In GPAW, with PBEsol, the volume per atom and density were calculated for 10 crystals that contain sulfur, and the table reports the results. From the formula alone follows the mean atomic mass, which is therefore not a calculated quantity.

```
crystal      structure  volume per atom (Å³)  density (g/cm³)  mean atomic mass (u)
LiGaS2          Pmn2_1                 20.27             2.88                    35
Li2YBiS4          C2/m                 20.28             4.50                    55
ZnInCdCuS4         I-4                 21.26             4.73                    61
GaS          rock salt                 17.44             4.85                    51
ZrSnTe2S2           Cc                 27.76             5.28                    88
ZnCd3TeSe2S         Pm                 26.99             5.54                    90
La2SO2           P-3m1                 19.26             5.89                    68
BaSnSO2         P4/mmm                 17.73             6.00                    64
Ti2RuSeS2           C2                 14.97             6.28                    57
SnPbTeS           P2/m                 28.08             7.18                   121
```

In general, a higher density goes with a higher mean atomic mass in this table. The tendency does not hold for Ti2RuSeS2 and ZrSnTe2S2. Of the two, Ti2RuSeS2 has the higher density (6.28 g/cm³ against 5.28 g/cm³), while its mean atomic mass is lower: 57 u against 88 u.

Although its atoms are heavier, ZrSnTe2S2 is the less dense of the two because they take up more room, with a volume per atom of 27.76 Å³ against 14.97 Å³ for Ti2RuSeS2. The 3 crystals that contain tin have a mean density of 6.15 g/cm³, the others one of 4.95 g/cm³. Of all entries, SnPbTeS shows the highest density and LiGaS2 the lowest, with 7.18 g/cm³ and 2.88 g/cm³ respectively.